**Table of elastic constant C12 and volume per atom for crystals that contain strontium**

The table lists the elastic constant C12 and volume per atom of 16 crystals that contain strontium, calculated with PET-MAD-S 1.6 in UPET.

| crystal | structure | C12 (GPa) | volume per atom (Å³) |
|---|---|---|---|
| K5Sr2Sb3 | I4/mmm | 12 | 41.85 |
| Sr3In | Fm-3m | 19 | 39.39 |
| SrLa2In | Heusler | 36 | 33.30 |
| Sr2BiH | P4/mmm | 20 | 31.28 |
| SrMgBr4 | R-3m | 35 | 29.83 |
| SrPbCl4 | R-3m | 30 | 28.59 |
| Sr6SiSN2 | P4/mmm | 30 | 26.30 |
| BaSr4Al9 | R-3m | 20 | 25.68 |
| SrZrAs2 | R-3m | 28 | 24.99 |
| SrPd2GeAs | I4mm | 34 | 19.85 |
| SrZrZn6Ge3 | P-6 | 55 | 17.91 |
| SrAlS2F | P4/mmm | 67 | 17.67 |
| SrZnNF | P4/nmm | 54 | 14.25 |
| Sr2ZrHfO6 | P4/mmm | 129 | 14.08 |
| SrMoO3 | cubic perovskite | 103 | 12.52 |
| Sr2VGaO6 | P4/mmm | 113 | 11.49 |

A higher elastic constant C12 tends to go with a smaller volume per atom. SrLa2In goes against this: its elastic constant C12 is higher than that of BaSr4Al9 (36 GPa against 20 GPa), yet its volume per atom is larger (33.30 Å³ against 25.68 Å³). Averaged over the 3 crystals that contain oxygen, the volume per atom is 12.70 Å³. For the others it is 26.99 Å³. At 41.85 Å³, the volume per atom of K5Sr2Sb3 is the largest in the table. At 11.49 Å³, that of Sr2VGaO6 is the smallest.